For each of 16 point defects in crystals that contain carbon the table gives change in volume per atom, substitution energy and density of states near the Fermi level from PBEsol calculations run in VASP.

| crystal | crystal structure | defect | change in volume (%) | substitution energy (eV) | DOS within 0.4 eV of the Fermi level (states/eV per atom) |
|---|---|---|---|---|---|
| Ti4C3N | Pm-3m | O-doped, cell of 32 atoms | 0.11 | -1.948 | 0.3 |
| TaNbCN | R-3m | Bi-doped, cell of 32 atoms | 2.76 | 6.675 | 0.3 |
| HfNbCN | R3m | Bi-doped, cell of 28 atoms | 3.50 | 6.365 | 0.3 |
| Zr4CN3 | P2/m | Se-doped, cell of 32 atoms | 4.24 | 3.675 | 0.3 |
| ZrTiCN | R3m | Si-doped, cell of 28 atoms | 3.91 | 3.160 | 0.3 |
| Si4SnC | P3m1 | N-doped, −1.6% biaxial strain in the (0001) plane, cell of 24 atoms | -0.69 | -0.800 | 0.3 |
| ZrWCO | R3m | Hf-doped, cell of 28 atoms | -0.06 | -0.095 | 0.3 |
| ZrHfAl4C5 | R3m | P-doped, cell of 33 atoms | 3.58 | 0.051 | 0.1 |
| Zr2HfCN2 | P-3m1 | P-doped, cell of 24 atoms | 3.40 | 1.216 | 0.3 |
| Ti3NbAl2C2 | P3m1 | Hf-doped, cell of 32 atoms | 0.94 | 0.034 | 0.4 |
| Hf2SiC | Imm2 | O-doped, cell of 32 atoms | 1.36 | -3.318 | 0.6 |
| Ti3CN2 | P-3m1 | Hf-doped, cell of 24 atoms | 2.14 | 0.218 | 0.4 |
| TiCrC2 | R-3m | W-doped, cell of 28 atoms | 2.18 | -0.331 | 0.5 |
| ZrTaC2 | R-3m | B-doped, cell of 28 atoms | 0.67 | 0.513 | 0.3 |
| Ge2SnC | R3m | Si-doped, cell of 28 atoms | -0.49 | -0.012 | 0.1 |
| Zr3HfCN3 | P3m1 | P-doped, cell of 32 atoms | 2.55 | 0.922 | 0.3 |

Of all entries, Se-doped Zr4CN3 reaches the largest change in volume per atom, 4.24 %, while N-doped Si4SnC has the smallest change in volume per atom, -0.69 %. On the whole, the change in volume per atom is larger for crystals whose substitution energy is higher.

An exception: Si-doped Ge2SnC has a higher substitution energy than O-doped Hf2SiC (-0.012 eV against -3.318 eV), yet its change in volume per atom is smaller (-0.49 % against 1.36 %). The 8 crystals that contain nitrogen have a mean change in volume per atom of 2.83 %, the others one of 0.94 %. Reference for defect energies: neutral defects, atoms exchanged with the pure elements.